### Table of density of states near the Fermi level and outward shift of the neighbours for point defects in crystals that contain zirconium

Table lists 10 point defects in crystals that contain zirconium with density of states near the Fermi level and outward shift of the neighbours, calculated with PBEsol in Quantum ESPRESSO 7.5.

```
crystal     crystal structure                                                      defect  DOS within 0.4 eV of the Fermi level (states/eV per atom)  mean outward shift of neighbours (Å)
ZrHf2CN2                 Imm2                                Zr vacancy, cell of 29 atoms                                                      0.212                                 0.090
ZrHfN2                 P4/mmm                         Zr-on-Hf antisite, cell of 32 atoms                                                      0.299                                 0.035
Zr3Hg                   Pm-3n                         Zr-on-Hg antisite, cell of 32 atoms                                                      0.983                                -0.002
ZrHf3Ti2N6               P2/m           Zr-on-Hf antisite (site 1 of 2), cell of 24 atoms                                                      0.363                                 0.032
ZrMoN2                  P-6m2                         Mo-on-Zr antisite, cell of 32 atoms                                                      0.448                                -0.085
ZrTiSi4                  F222  Si vacancy (next to 9 Si, 3 Ti and 2 Zr), cell of 35 atoms                                                      0.448                                -0.089
Zr4O                    Pm-3m                                 O vacancy, cell of 39 atoms                                                      0.891                                -0.013
Zr6AlSiC4               P-6m2                  Zr vacancy (site 2 of 3), cell of 35 atoms                                                      0.305                                 0.166
ZrTi3N4                 Pm-3m                                Zr vacancy, cell of 31 atoms                                                      0.395                                -0.030
Zr2CuSe4               spinel                         Cu-on-Se antisite, cell of 28 atoms                                                      0.427                                 0.028
```

The highest density of states near the Fermi level belongs to the Zr-on-Hg antisite in Zr3Hg (0.983 states/eV per atom) and the lowest to the Zr vacancy in ZrHf2CN2 (0.212 states/eV per atom). Where the outward shift of the neighbours is larger, the density of states near the Fermi level is mostly lower. The Zr-on-Hg antisite in Zr3Hg vs the Mo-on-Zr antisite in ZrMoN2: the outward shift of the neighbours of the Zr-on-Hg antisite in Zr3Hg is larger (-0.002 Å vs -0.085 Å), its density of states near the Fermi level higher (0.983 states/eV per atom vs 0.448 states/eV per atom). Contrary to the trend. Averaged over the 5 crystals that contain nitrogen, the density of states near the Fermi level is 0.343 states/eV per atom. Over the rest it is 0.611 states/eV per atom.